# Point defects in crystals that contain molybdenum: density of states near the Fermi level and distance to the site's neighbours

We calculated the density of states near the Fermi level and distance to the site's neighbours of 17 point defects in crystals that contain molybdenum with HSE06 in the unnamed plane-wave code, and the table summarizes the results.

| crystal | crystal structure | defect | DOS within 0.4 eV of the Fermi level (states/eV per atom) | mean distance to neighbours (Å) |
|---|---|---|---|---|
| Nb2AlMo2C3 | P6_3/mmc | 6.25% W | 0.35 | 2.0694 |
| Mo2C | P-31m | B-doped, cell of 27 atoms | 0.48 | 2.1248 |
| MoN | P6_3mc | Zr-doped, cell of 32 atoms | 0.32 | 2.2245 |
| Mo5Si3 | I4/mcm | 5% V | 0.46 | 2.4806 |
| MoP | WC type | Na-doped, cell of 36 atoms | 0.29 | 2.5343 |
| MoP2 | Cmc2_1 | Pt-doped, cell of 36 atoms | 0.15 | 2.5419 |
| Ti2MoSi2 | P4/mbm | W-doped, cell of 30 atoms | 0.32 | 2.5498 |
| VMo4Si2Ge | I4/mcm | Al-doped, cell of 32 atoms | 0.42 | 2.6104 |
| MoSi2 | I4/mmm | Ge-doped, cell of 27 atoms | 0.06 | 2.6318 |
| PtMo3 | Pm-3n | Ni-doped, cell of 32 atoms | 0.77 | 2.7046 |
| Ir3Mo | P6_3/mmc | 25% Nb | 0.44 | 2.7327 |
| Nb3Mo13 | Pm-3m | Ti-doped, cell of 32 atoms | 0.42 | 2.7516 |
| Mo3Sn | Pm-3n | Al-doped, cell of 32 atoms | 0.45 | 2.7672 |
| Mo | bcc | Zr-doped, cell of 32 atoms | 0.45 | 2.7832 |
| Al5Mo | R-3c | As-doped, cell of 48 atoms | 0.23 | 2.8006 |
| Mo3Ge | Pm-3n | Sb-doped, cell of 32 atoms | 0.41 | 2.8056 |
| Ga2Mo2C | P6_3/mmc | Al-doped, cell of 40 atoms | 0.32 | 2.8898 |

Of all the crystals listed, Ni-doped PtMo3 has the highest density of states near the Fermi level, at 0.77 states/eV per atom. The lowest value belongs to Ge-doped MoSi2, at 0.06 states/eV per atom. In this table there is no clear relation between the distance to the site's neighbours and the density of states near the Fermi level. Although the distance to the site's neighbours of Ni-doped PtMo3 (2.7046 Å) is close to that of Ir3Mo with 25% Nb (2.7327 Å), their densities of states near the Fermi level differ clearly, at 0.77 states/eV per atom and 0.44 states/eV per atom.